Computed values of shear modulus, formation energy and lattice parameter a for crystals of space group Im-3m

The table below lists the shear modulus, formation energy and lattice parameter a of 15 crystals of space group Im-3m. All values were calculated with PBE using the unnamed plane-wave code.

| crystal | shear modulus (GPa) | formation energy (eV/atom) | a (Å) |
|---|---|---|---|
| Y3ScCu4 | 34.7 | -0.24 | 6.86 |
| Y3ScRh4 | 34.2 | -0.85 | 6.77 |
| Y3ScAu4 | 28.6 | -0.84 | 7.12 |
| Al3FeCo4 | 84.5 | -0.46 | 5.70 |
| La4Mg3Zn | 21.5 | -0.15 | 7.83 |
| YSc3Cu4 | 37.7 | -0.25 | 6.64 |
| Al3GaCo4 | 101.4 | -0.51 | 5.72 |
| Li4MgHg3 | 16.4 | -0.31 | 6.66 |
| Y3ScHg4 | 27.0 | -0.49 | 7.37 |
| AlRu4Ge3 | 78.1 | -0.35 | 6.04 |
| AlFe3Co4 | 97.9 | -0.19 | 5.70 |
| Sc4Al3Cu | 41.5 | -0.40 | 6.73 |
| Y3Mg4Sc | 21.8 | -0.08 | 7.51 |
| In7Mo | 9.5 | 0.33 | 7.30 |
| InMo7 | 86.9 | 0.24 | 6.39 |

The values of the shear modulus are scattered without apparent order when they are set against the formation energy.